Calculations with PBE0, run in VASP, provide the minimum direct gaps of the 7 crystals of three elements below. The calculations use crystal structures relaxed beforehand with another method, PBEsol. Unlike the other columns, the mean atomic mass follows directly from the formula, not from the calculations.

| crystal | structure | mean atomic mass (u) | minimum direct gap (eV) |
|---|---|---|---|
| Ti3N2O3 | Cmcm | 27 | 3.6 |
| Ca2As2O7 | C2/m | 31 | 6.1 |
| YVO4 | I4_1/a | 34 | 5.1 |
| GaInO3 | R3c | 47 | 4.2 |
| W2MoSi6 | C222 | 70 | 1.7 |
| Mg3Cd3As4 | P-42m | 71 | 1.2 |
| Ga2SbAs | P-4m2 | 84 | 1.3 |

In most pairs of crystals, the one with the higher mean atomic mass has the smaller minimum direct gap. One exception involves YVO4 and Ti3N2O3. The mean atomic mass of YVO4 (34 u) exceeds that of Ti3N2O3 (27 u), while its minimum direct gap (5.1 eV) is larger than that of Ti3N2O3 (3.6 eV).

Ca2As2O7 shows the largest minimum direct gap in the table, at 6.1 eV, while Mg3Cd3As4 shows the smallest minimum direct gap, at 1.2 eV. The mean minimum direct gap is 4.8 eV for the 4 crystals that contain oxygen and 1.4 eV for all other entries.